# Calculated density, formation energy, band gap and lattice parameter c of crystals of space group P31m

The table below lists 8 crystals of space group P31m with their density, formation energy, band gap and lattice parameter c. All values were calculated with rev-vdW-DF2 in CP2K 2026.2.

| crystal | density (g/cm³) | formation energy (eV/atom) | band gap (eV) | c (Å) |
|---|---|---|---|---|
| Sc3Al2InN6 | 4.07 | -1.461 | 2.1 | 5.2208 |
| Al2Ga3InN6 | 5.34 | -0.840 | 1.9 | 5.2521 |
| Y3Al2InN6 | 4.73 | -1.274 | 1.1 | 5.5047 |
| Hf3SeS5 | 6.46 | -1.744 | 0.9 | 5.8328 |
| Hf3Se5S | 7.28 | -1.484 | 0.6 | 6.1223 |
| CdHg5S6 | 6.77 | -0.301 | 0.0 | 6.9123 |
| Ta2Nb3WC3N3 | 11.69 | -0.917 | 0.0 | 5.5007 |
| Ta2WMo3C3N3 | 12.26 | -0.558 | 0.0 | 5.5225 |

Crystals that contain indium (3 of them) have a mean band gap of 1.7 eV, whereas the other crystals average 0.3 eV. On the whole, a larger band gap goes with a lower density in this table. Expect some exceptions. Not every pair follows this. For Al2Ga3InN6 the band gap is 1.9 eV and the density is 5.34 g/cm³. For Y3Al2InN6 they are 1.1 eV and 4.73 g/cm³. So the larger band gap here comes with the higher density.